**Computed lattice parameter c, Fermi velocity and mean nearest-neighbour distance of selected crystals of the NiAs type**

This table holds calculated lattice parameter c, Fermi velocity and mean nearest-neighbour distance for 7 crystals of the NiAs type. The calculations used SCAN as implemented in VASP.

\begin{tabular}{lrrr}
\hline
crystal & c (Å) & mean Fermi velocity (×10⁵ m/s) & mean nearest-neighbour distance (Å) \\
\hline
SiGe & 5.85 & 12.04 & 2.61 \\
CuSn & 4.99 & 11.77 & 2.59 \\
NiSn & 5.02 & 7.32 & 2.55 \\
NbS & 6.67 & 5.35 & 2.53 \\
TaS & 6.71 & 6.29 & 2.51 \\
VS & 6.08 & 3.53 & 2.37 \\
TiN & 5.10 & 4.63 & 2.12 \\
\hline
\end{tabular}

In most cases, the Fermi velocity is higher where the mean nearest-neighbour distance is larger. One case against the trend: for NbS the mean nearest-neighbour distance is 2.53 Å and the Fermi velocity is 5.35 ×10⁵ m/s, for TaS the mean nearest-neighbour distance is 2.51 Å and the Fermi velocity is 6.29 ×10⁵ m/s. The larger mean nearest-neighbour distance here comes with the lower Fermi velocity.